For 8 crystals of four elements I calculated the formation energy and volume per atom with LDA, using GPAW, and collected the results below.

```
crystal      structure  formation energy (eV/atom)  volume per atom (Å³)
MgCdGe2P4          I-4                     -0.2063                  21.5
Ti3NbSi2Ge2       Pmmm                     -0.5111                  14.8
Sr2NbAlO6       P4/mmm                     -3.3681                  11.6
RuSnPb2O6       P4/mmm                     -1.4385                  12.3
Ti3NbAl2C2       P-3m1                     -0.7360                  13.5
Ni3PtSi3Ge          Pm                     -0.5609                  12.7
GaInAsP           Pmm2                     -0.2628                  23.4
GeBiSbTe4        I-4m2                     -0.0111                  30.8
```

The formation energy runs from -3.3681 eV/atom for Sr2NbAlO6 up to -0.0111 eV/atom for GeBiSbTe4. Crystals with a larger volume per atom mostly have a higher formation energy as well, though not in every case. This does not hold for Ti3NbAl2C2 and Ni3PtSi3Ge, though: the volume per atom of Ti3NbAl2C2 is larger (13.5 Å³ compared with 12.7 Å³), yet its formation energy is lower than that of Ni3PtSi3Ge (-0.7360 eV/atom compared with -0.5609 eV/atom). For the 4 crystals that contain germanium, the formation energy averages -0.3223 eV/atom. The others average -1.4513 eV/atom.